We report the band gaps of 9 crystals of space group I-4, calculated at the LDA level with VASP 6.6.1. All structures had previously been relaxed at the PBEsol level. Unlike the other columns, the mean atomic mass comes from the formula alone.

| crystal | mean atomic mass (u) | band gap (eV) |
|---|---|---|
| Cd4HgTe5 | 129 | 0.2 |
| TlGe2AsN4 | 60 | 0.0 |
| GaCu2BSe4 | 65 | 0.9 |
| VZn2BAs4 | 62 | 0.0 |
| Zn2GeSnAs4 | 78 | 0.0 |
| Si5GeN8 | 23 | 3.5 |
| Al4GaAs5 | 55 | 1.4 |
| NbZn2BAs4 | 67 | 0.0 |
| Ca2TiGeN4 | 32 | 2.7 |

Among the 3 crystals that contain nitrogen, the mean band gap is 2.1 eV. For all others it is 0.4 eV. In general, mean atomic mass falls as band gap rises in this set. Compared with TlGe2AsN4, Cd4HgTe5 has a larger band gap (0.2 eV versus 0.0 eV) and yet a higher mean atomic mass (129 u versus 60 u).